# Minimum direct gaps of crystals of space group P2/c

Calculated values of the minimum direct gaps for 12 crystals of space group P2/c are collected in the table. The calculations used HSE06@PBE in GPAW. Before these calculations, the structures had been relaxed with another method, PBEsol. Unlike the other columns, the mean atomic mass is not calculated but taken from the formula.

\begin{tabular}{lrr}
\hline
crystal & minimum direct gap (eV) & mean atomic mass (u) \\
\hline
NbAlO4 & 5.385 & 30.65 \\
YNbO4 & 5.774 & 40.97 \\
NbInO4 & 5.368 & 45.29 \\
MgWO4 & 5.255 & 45.36 \\
TaGaO4 & 5.502 & 52.44 \\
LuNbO4 & 5.698 & 55.31 \\
ZrHfO4 & 6.169 & 55.62 \\
YTaO4 & 6.377 & 55.64 \\
TaInO4 & 5.664 & 59.96 \\
HfSnO4 & 5.214 & 60.20 \\
LaTaO4 & 6.124 & 63.98 \\
YTaS4 & 2.254 & 66.35 \\
\hline
\end{tabular}

No clear connection between minimum direct gap and mean atomic mass appears among the crystals listed. Take YNbO4 (minimum direct gap 5.774 eV, mean atomic mass 40.97 u) and LuNbO4 (minimum direct gap 5.698 eV, mean atomic mass 55.31 u): nearly the same minimum direct gap, but clearly different mean atomic mass.